### Crystals of two elements compared by band gap, density and volume per atom

Using CP2K at the PBEsol level, we computed the band gap, density and volume per atom of 6 crystals of two elements. The table collects these results. Unlike the other values, the mean atomic mass needs no calculation beyond the formula.

```
crystal     structure  band gap (eV)  density (g/cm³)  mean atomic mass (u)  volume per atom (Å³)
TlF            I4/mmm           1.85              8.4                111.69                  22.1
GeSe        rock salt           0.28              5.7                 75.80                  22.2
ZnSe      zinc blende           1.08              5.3                 72.18                  22.8
NaI         rock salt           3.44              3.7                 74.95                  33.9
CO2             I-42d           7.66              3.1                 14.67                   7.8
Na2S     antifluorite           2.30              1.8                 26.01                  23.4
```

In most cases, the crystal with the higher density has the smaller band gap. The tendency does not hold for TlF and GeSe. The density of TlF is higher, 8.4 g/cm³ against 5.7 g/cm³, but its band gap, 1.85 eV, is larger than that of GeSe, 0.28 eV. The band gap ranges from 0.28 eV for GeSe to 7.66 eV for CO2.

As a rule, PBEsol gives band gaps that are smaller than those found in measurements.